The table below holds the minimum direct gap and surface energy for 12 films with (010) faces. All values are computed with r2SCAN in VASP.

| crystal | crystal structure | film | minimum direct gap (eV) | surface energy (J/m²) |
|---|---|---|---|---|
| Ba2TaBiO6(010) | C2/m | 9.1 Å | 1.13 | 0.92 |
| Ga2InAs3(010) | Imm2 | 6.2 Å | 1.15 | 0.70 |
| Ge6TeSe5(010) | Cm | 5.9 Å | 1.36 | 0.32 |
| Zn5HgTe6(010) | Cm | 13.0 Å | 1.69 | 0.31 |
| MgGeP2(010) | Pna2_1 | 4.1 Å | 1.80 | 0.65 |
| AlGa2In2P5(010) | Cm | 7.9 Å | 1.84 | 0.81 |
| Zn2BeTeS2(010) | Imm2 | 5.9 Å | 2.05 | 0.51 |
| GeSnN2(010) | Ima2 | 7.7 Å | 2.10 | 1.15 |
| MgZn2O3(010) | Imm2 | 14.5 Å | 2.14 | 1.18 |
| Ta2O5(010) | Cmmm | 19.7 Å | 2.39 | 0.79 |
| ScAlN2(010) | Cm | 5.1 Å | 2.41 | 1.89 |
| CaCl2(010) | Pnnm | 6.5 Å | 6.12 | 0.31 |

I find the largest minimum direct gap for CaCl2(010) (6.12 eV) and the smallest minimum direct gap for Ba2TaBiO6(010) (1.13 eV). Across this table, the surface energy shows no clear dependence on the minimum direct gap. Ta2O5(010) and ScAlN2(010) have nearly the same minimum direct gap (2.39 eV and 2.41 eV), but clearly different surface energy: 0.79 J/m² against 1.89 J/m².